Table 1 lists the mean nearest-neighbour distance, band gap and density of 10 crystals of space group P-43m, calculated at the SCAN level with VASP 6.6.1. The mean atomic mass is not a calculated quantity but follows directly from the chemical formula.

```
crystal   mean nearest-neighbour distance (Å)  band gap (eV)  mean atomic mass (u)  density (g/cm³)
NbAu3Se4                                2.532            0.6                 125.0            7.826
Ta4Ge3C                                 2.219            0.0                 119.2            9.542
NbAg3Se4                                2.532            1.6                  91.6            5.247
Cd4SeS3                                 2.554            1.3                  78.1            4.996
MgCd7Si4                                2.748            0.0                  77.0            5.945
NbCu3Se4                                2.443            1.5                  74.9            5.586
GaIn3P4                                 2.454            1.1                  67.3            4.614
Ga4SbN3                                 2.109            0.0                  55.3            6.083
Si5Ge3                                  2.374            0.7                  44.8            3.547
Si4GeC3                                 1.992            0.0                  27.6            3.640
```

Ta4Ge3C shows the highest density in the set, 9.542 g/cm³, and Si5Ge3 the lowest, 3.547 g/cm³. Across the table, mean atomic mass and density broadly rise together.

One departure from this trend involves Cd4SeS3 and Ga4SbN3: although the mean atomic mass of Cd4SeS3 is higher (78.1 u versus 55.3 u), its density, 4.996 g/cm³, is lower than that of Ga4SbN3, 6.083 g/cm³. Although its atoms are heavier, Cd4SeS3 is the less dense of the two because they take up more room: 25.960 Å³ per atom against 15.106 Å³ for Ga4SbN3. Since density is mean atomic mass over volume per atom, the larger volume outweighs the higher mass. No consistent direction is found for the density when one element is replaced by heavier ones of its group: NbCu3Se4 5.586 g/cm³, NbAg3Se4 5.247 g/cm³, NbAu3Se4 7.826 g/cm³. Averaged over the 3 crystals that contain silicon, the density is 4.377 g/cm³. The remaining ones average 6.271 g/cm³.